We calculated the distance to the site's neighbours, substitution energy and change in volume per atom of 10 point defects in crystals that contain bismuth. The method was MACE-MPA-0, and the runs were done in MACE 0.3.16.

| crystal | crystal structure | defect | mean distance to neighbours (Å) | substitution energy (eV) | change in volume (%) |
|---|---|---|---|---|---|
| NaTi2BiO6 | R3 | Sb-doped, cell of 40 atoms | 1.9882 | 5.3 | 1.030 |
| Ni2BiAs | P-6m2 | In-doped, cell of 32 atoms | 2.6240 | -0.2 | -0.964 |
| Rh2Bi | antifluorite | Pb-doped, cell of 24 atoms | 2.7191 | 0.4 | 0.059 |
| Zr2Rh2BiSb | R3m | Se-doped, cell of 24 atoms | 2.7398 | 0.3 | -1.228 |
| YPtBi | half-Heusler | Sb-doped, cell of 24 atoms | 2.8429 | -0.5 | -0.825 |
| GaBi | zinc blende | Cd-doped, cell of 32 atoms | 2.8876 | 0.2 | 0.847 |
| Nb6BiSb | Pm-3 | Sn-doped, cell of 32 atoms | 3.0051 | 0.4 | 0.115 |
| Nb3Bi | Pm-3n | Pb-doped, cell of 32 atoms | 3.0141 | 0.3 | 0.182 |
| La3GdPt4Bi4 | P-43m | Zn-doped, cell of 24 atoms | 3.0309 | 1.7 | 0.852 |
| Au4SnBi | R3 | In-doped, cell of 24 atoms | 3.3471 | -0.2 | -1.351 |

The substitution energy and the change in volume per atom tend to move together. A higher substitution energy usually comes with a larger change in volume per atom. There can be exceptions. Pb-doped Rh2Bi and Cd-doped GaBi break the pattern. The substitution energy of Pb-doped Rh2Bi is higher: 0.4 eV against 0.2 eV. But its change in volume per atom is smaller: 0.059 % against 0.847 %. Here is another exception. Se-doped Zr2Rh2BiSb has the higher substitution energy, 0.3 eV against -0.5 eV for Sb-doped YPtBi. Still, its change in volume per atom is smaller: -1.228 % against -0.825 %.

The defects carry no charge. Their energies are given for exchange of atoms with the pure elements.